### Reading a table of films that contain sodium: ionisation energy and electron affinity

Here 14 films that contain sodium are set out with their ionisation energy and electron affinity. None of these figures is measured: each was computed with r2SCAN in VASP 6.6.1. The crystal structures had been relaxed beforehand with PBEsol.

```
crystal         crystal structure                     film  ionisation energy (eV)  electron affinity (eV)
NaBiS2(11-20)                R-3m                   16.1 Å                     5.0                   3.098
Na2CdSnS4(001)              I-42m                   16.4 Å                     6.5                   5.533
NaMoO2(11-20)                R-3m                    5.6 Å                     2.0                   1.851
NaSnN(11-20)               P6_3mc                    5.0 Å                     3.0                   2.100
NaCo2AgO4(010)               C2/m                    5.7 Å                     3.9                   3.242
KNaI2(11-20)                 R-3m                    4.7 Å                     5.9                   1.521
NaGaTe2(101)               I4/mcm                    7.8 Å                     5.2                   3.815
Na3Bi(110)                  Fm-3m                   13.4 Å                     3.5                   3.425
Na3Ag2Cl5(001)                  –  14 Å, Ag at the surface                     6.0                   3.705
NaAlSi(100)                P4/nmm                   16.4 Å                     3.4                   3.394
NaLiCl2(110)               P4/mmm                    8.1 Å                     7.1                   0.878
NaBiTe2(11-20)                R3m                   10.5 Å                     5.1                   3.939
NaBr(001)               rock salt                    8.9 Å                     6.7                   1.538
NaHO(010)                  P2_1/m                    5.1 Å                     4.4                   1.353
```

Knowing the ionisation energy of a crystal in this table tells us little about its electron affinity. Compare KNaI2(11-20) and Na3Ag2Cl5(001). Their ionisation energies are nearly equal (5.9 eV and 6.0 eV), whereas the electron affinity is 1.521 eV for the one and 3.705 eV for the other. Averaged over the 3 crystals that contain oxygen, the ionisation energy comes to 3.4 eV, compared with 5.2 eV for the rest.